**Computed extinction coefficient at 193 nm, onset of strong absorption and median optical transition energy for a set of crystals that contain oxygen**

The following table gives calculated values for the extinction coefficient at 193 nm, onset of strong absorption and median optical transition energy of 12 crystals that contain oxygen. The calculations were carried out in VASP with r2SCAN (shifted to the DD-r2SCANH gap).

<table>
<tr><th>crystal</th><th>structure</th><th>extinction coefficient at 193 nm</th><th>onset of absorption above 10 per μm (eV)</th><th>median optical transition energy (eV)</th></tr>
<tr><td>SiSn6O8</td><td>F-43m</td><td>1.705</td><td>4.12</td><td>6.48</td></tr>
<tr><td>ZrTiPb2O6</td><td>P4/mmm</td><td>1.872</td><td>4.25</td><td>7.21</td></tr>
<tr><td>SiPb6O8</td><td>F-43m</td><td>1.817</td><td>4.61</td><td>7.26</td></tr>
<tr><td>ZrSnPb2O6</td><td>P4/mmm</td><td>1.480</td><td>4.74</td><td>7.58</td></tr>
<tr><td>HfSnPb2O6</td><td>P4/mmm</td><td>1.570</td><td>4.81</td><td>7.83</td></tr>
<tr><td>CaTiO3</td><td>cubic perovskite</td><td>1.788</td><td>4.45</td><td>8.20</td></tr>
<tr><td>SrTiO3</td><td>cubic perovskite</td><td>1.555</td><td>4.28</td><td>8.23</td></tr>
<tr><td>SiGe6O8</td><td>F-43m</td><td>0.878</td><td>5.06</td><td>8.42</td></tr>
<tr><td>Bi2TeO6</td><td>Cmce</td><td>0.871</td><td>4.43</td><td>8.73</td></tr>
<tr><td>Ca2ZrTiO6</td><td>P4/mmm</td><td>1.221</td><td>5.19</td><td>9.16</td></tr>
<tr><td>Sr2ZrTiO6</td><td>P4/mmm</td><td>1.013</td><td>5.04</td><td>9.62</td></tr>
<tr><td>Ba2ZrTiO6</td><td>P4/mmm</td><td>0.699</td><td>4.75</td><td>9.74</td></tr>
</table>

When we compare median optical transition energy and extinction coefficient at 193 nm, we find that they tend to move in opposite directions: a higher median optical transition energy mostly goes with a lower extinction coefficient at 193 nm. The trend does not hold for SiPb6O8 and SiSn6O8. Although the median optical transition energy of SiPb6O8 is higher (7.26 eV compared with 6.48 eV), its extinction coefficient at 193 nm of 1.817 is higher than the 1.705 of SiSn6O8. It is useful to divide the table into two groups. For the 4 crystals that contain lead, the mean extinction coefficient at 193 nm is 1.685. For the other crystals it is 1.216. In the series Ca2ZrTiO6 1.221, Sr2ZrTiO6 1.013, Ba2ZrTiO6 0.699, a single element is replaced by the next one down its group, and each replacement lowers the extinction coefficient at 193 nm. Among these crystals, the extinction coefficient at 193 nm is highest for ZrTiPb2O6 and lowest for Ba2ZrTiO6, with values of 1.872 and 0.699 respectively.